Volume per atom, band gap and formation energy for crystals that contain cadmium

This table collects calculated volume per atom, band gap and formation energy for 10 crystals that contain cadmium, obtained with AM05 as implemented in SIESTA. No calculation is needed for the mean atomic mass, which is determined by the formula.

| crystal | structure | volume per atom (Å³) | mean atomic mass (u) | band gap (eV) | formation energy (eV/atom) |
|---|---|---|---|---|---|
| CdGeN2 | R-3m | 16.202 | 53.3 | 0.000 | 0.6185 |
| CdSiN2 | R-3m | 15.203 | 42.1 | 0.000 | 0.3073 |
| NaCd | CsCl type | 24.951 | 67.7 | 0.000 | 0.0184 |
| ZnCd3Te4 | Cmmm | 26.011 | 114.1 | 0.000 | -0.1772 |
| CdHgS2 | F-43m | 24.999 | 94.3 | 0.413 | -0.5315 |
| Cd6Se5S | P3m1 | 27.608 | 91.8 | 0.793 | -0.5457 |
| CdSe | zinc blende | 29.048 | 95.7 | 0.662 | -0.5704 |
| ZnCd4Se3S2 | Imm2 | 26.007 | 81.6 | 0.905 | -0.5919 |
| LiLaCdSb2 | Pmmm | 25.563 | 100.4 | 0.000 | -0.5986 |
| Cd4SiGeO8 | P3m1 | 13.707 | 48.5 | 0.977 | -1.5202 |

Split by whether they contain selenium, the crystals give mean values of band gap of 0.787 eV for the 3 that do and 0.199 eV for those that do not. In general, a larger band gap goes with a lower formation energy in this table, though not in every case. This does not hold for CdHgS2 and LiLaCdSb2. The band gap of CdHgS2 is larger (0.413 eV against 0.000 eV), while its formation energy is higher (-0.5315 eV/atom against -0.5986 eV/atom).